Films that contain silicon: surface energy, mean nearest-neighbour distance and band gap

The table below lists the surface energy, mean nearest-neighbour distance and band gap of 8 films that contain silicon, calculated with r2SCAN+D4 in the unnamed code.

<table>
<tr><th>crystal</th><th>crystal structure</th><th>film</th><th>surface energy (J/m²)</th><th>mean nearest-neighbour distance (Å)</th><th>band gap (eV)</th></tr>
<tr><td>CdSiBi2(110)</td><td>I-42d</td><td>11.5 Å</td><td>0.450</td><td>2.7168</td><td>0.270</td></tr>
<tr><td>Sr3SiO(001)</td><td>Pnma</td><td>7.0 Å</td><td>0.651</td><td>2.5946</td><td>0.318</td></tr>
<tr><td>SrSi2(001)</td><td>P4_332</td><td>8.1 Å</td><td>1.016</td><td>2.5937</td><td>0.000</td></tr>
<tr><td>Cu2SiS3(110)</td><td>Cmc2_1</td><td>10.9 Å</td><td>0.598</td><td>2.1454</td><td>1.541</td></tr>
<tr><td>Al2Ga2SiO8(001)</td><td>C2/m</td><td>22.4 Å</td><td>1.943</td><td>1.7714</td><td>2.449</td></tr>
<tr><td>ThSiO4(100)</td><td>I4_1/amd</td><td>10.7 Å</td><td>1.042</td><td>1.7441</td><td>4.926</td></tr>
<tr><td>Si3N4(0001)</td><td>P6_3/m</td><td>7.3 Å</td><td>3.228</td><td>1.6707</td><td>2.409</td></tr>
<tr><td>SiO2(101)</td><td>P4_12_12</td><td>12.3 Å</td><td>0.754</td><td>1.6108</td><td>6.419</td></tr>
</table>

As a rule, though not without exceptions, a larger mean nearest-neighbour distance goes together with a smaller band gap in this table. Compare CdSiBi2(110) with SrSi2(001). The mean nearest-neighbour distance is 2.7168 Å for CdSiBi2(110) and 2.5937 Å for SrSi2(001), so it is larger for CdSiBi2(110), yet the band gap of CdSiBi2(110), 0.270 eV, is larger than the 0.000 eV of SrSi2(001). Averaged over the 4 crystals that contain oxygen, the band gap is 3.528 eV. For the rest of the table the mean is 1.055 eV. SrSi2(001) shows the smallest band gap (0.000 eV), and SiO2(101) the largest (6.419 eV).